**Mean nearest-neighbour distance and static permittivity across crystals of space group F-43m**

The table lists the mean nearest-neighbour distance and static permittivity of 9 crystals of space group F-43m, calculated with PBEsol in VASP.

| crystal | mean nearest-neighbour distance (Å) | static relative permittivity |
|---|---|---|
| BeMoO4 | 1.640 | 4.45 |
| TiGeO4 | 1.748 | 5.13 |
| Na4WMoO8 | 1.956 | 6.18 |
| Mg4SiGeO8 | 1.818 | 8.16 |
| CsKSiF6 | 2.009 | 9.01 |
| Si5PbN8 | 1.866 | 14.69 |
| Sc4ZnCdO8 | 2.077 | 16.69 |
| MgZrInIr | 2.840 | 36.51 |
| BaSrZnWO6 | 2.122 | 41.97 |

The table shows a tendency for the mean nearest-neighbour distance to increase with the static permittivity. Mg4SiGeO8 breaks the pattern relative to Na4WMoO8. Its static permittivity is higher (8.16 against 6.18), and still its mean nearest-neighbour distance is smaller (1.818 Å against 1.956 Å). The mean nearest-neighbour distance peaks at 2.840 Å for MgZrInIr and bottoms out at 1.640 Å for BeMoO4.